### Computed values for films that contain germanium: minimum direct gap, ionisation energy and electron affinity

Calculations with PBEsol in GPAW 26.7.0 gave the minimum direct gap, ionisation energy and electron affinity of 11 films that contain germanium. The table below shows the results. Structure relaxation was done earlier, with r2SCAN.

\begin{tabular}{lrrrrr}
\hline
crystal & crystal structure & film & minimum direct gap (eV) & ionisation energy (eV) & electron affinity (eV) \\
\hline
GeO2(001) & P4\_12\_12 & 10.8 Å & 2.3 & 7.7 & 5.47 \\
Si2GeN4(010) & P2\_1/m & 4.4 Å & 0.7 & 5.8 & 5.13 \\
Si3Ge2SnC2(11-20) & P3m1 & 9.0 Å & 0.2 & 4.7 & 4.56 \\
SiGeO4(001) & P2/c & 7.0 Å & 2.8 & 7.0 & 4.20 \\
HgGeS(11-20) & P3m1 & 10.7 Å & 1.2 & 5.2 & 4.19 \\
GeSnTeSe(11-20) & R3m & 6.3 Å & 1.0 & 4.8 & 4.06 \\
GeSnSeS(11-20) & R3m & 6.0 Å & 1.3 & 4.9 & 4.01 \\
GePb2C(11-20) & R3m & 4.0 Å & 0.5 & 4.4 & 3.88 \\
SiGe(010) & Ama2 & 11.1 Å, H-capped & 1.0 & 4.7 & 3.72 \\
Li2GeO3(100) & Cmc2\_1 & 9.7 Å & 3.9 & 6.1 & 2.27 \\
BaGeO3(001) & P2\_12\_12\_1 & 19.3 Å & 3.4 & 5.2 & 1.81 \\
\hline
\end{tabular}

The table shows a tendency. The higher the ionisation energy, the larger the minimum direct gap, in most cases. The tendency does not hold for Si2GeN4(010) and GeSnSeS(11-20). The ionisation energy of Si2GeN4(010) is higher: 5.8 eV against 4.9 eV. But its minimum direct gap is smaller: 0.7 eV against 1.3 eV. The comparison of GeO2(001) with Li2GeO3(100) also runs against the tendency. The ionisation energy of GeO2(001) is 7.7 eV, and that of Li2GeO3(100) is 6.1 eV. The minimum direct gap of GeO2(001), however, is smaller, at 2.3 eV compared with 3.9 eV. The ionisation energy of GeO2(001) is 7.7 eV. This is the highest value in the table. The ionisation energy of GePb2C(11-20) is the lowest, at 4.4 eV.